Listed below are 10 crystals that contain titanium together with their density and mean nearest-neighbour distance. Each value is the result of an LDA calculation performed in VASP.

```
crystal             density (g/cm³)  mean nearest-neighbour distance (Å)
TiO2 (Pbcn)                     4.5                                 1.86
TiOF2 (P4/mmm)                  3.1                                 1.88
HfTiNi2O6 (R3)                  7.3                                 1.94
SrZrTiPbO6 (I-4)                7.0                                 2.09
Ti2SnC (P6_3/mmc)               6.6                                 2.31
TiFe5Co6 (P2/m)                 8.7                                 2.39
TiNiSn (Amm2)                   7.9                                 2.48
HfTiSi2 (P2_1/m)                7.6                                 2.50
TiCu (P4/nmm)                   6.9                                 2.54
TiPt3 (Cu3Au type)             18.0                                 2.74
```

Of the crystals in the table, TiPt3 has the highest density at 18.0 g/cm³, and TiOF2 the lowest at 3.1 g/cm³. There is a general tendency for the density to be higher in crystals with a larger mean nearest-neighbour distance.

One departure from the trend concerns TiCu and TiFe5Co6. With a mean nearest-neighbour distance of 2.54 Å, TiCu lies above TiFe5Co6 at 2.39 Å, but its density, 6.9 g/cm³, is lower than that of TiFe5Co6, 8.7 g/cm³. For the 4 crystals that contain oxygen, the density averages 5.5 g/cm³. The corresponding figure for the other crystals is 9.3 g/cm³.